The table below gives the density and effective hole mass for 9 crystals that contain oxygen. All values were obtained from r2SCAN+rVV10 calculations carried out in VASP.

| crystal | density (g/cm³) | hole mass (mₑ) |
|---|---|---|
| Na3SbO4 (P-43n) | 3.622 | 3.08 |
| Al2PbB2O7 (R32) | 3.911 | 2.91 |
| LaScO3 (P3m1) | 5.603 | 1.99 |
| ZrO2 (Pca2_1) | 6.019 | 1.94 |
| HgO (P3_121) | 11.179 | 1.53 |
| Ce2TiO6 (P-3m1) | 6.564 | 1.03 |
| CdSnO2 (P4/nmm) | 6.887 | 0.62 |
| Hg2MoO4 (C2/c) | 8.276 | 0.56 |
| PbTiO3 (cubic perovskite) | 8.361 | 0.44 |

With an effective hole mass of 3.08 mₑ, Na3SbO4 stands at the upper end of the range, while PbTiO3, at 0.44 mₑ, marks the lower end. The density and the effective hole mass are inversely correlated: where the density is higher, the effective hole mass is usually smaller. This trend is not without exceptions. HgO has a higher density than CdSnO2 (11.179 g/cm³ against 6.887 g/cm³), yet its effective hole mass is larger (1.53 mₑ against 0.62 mₑ).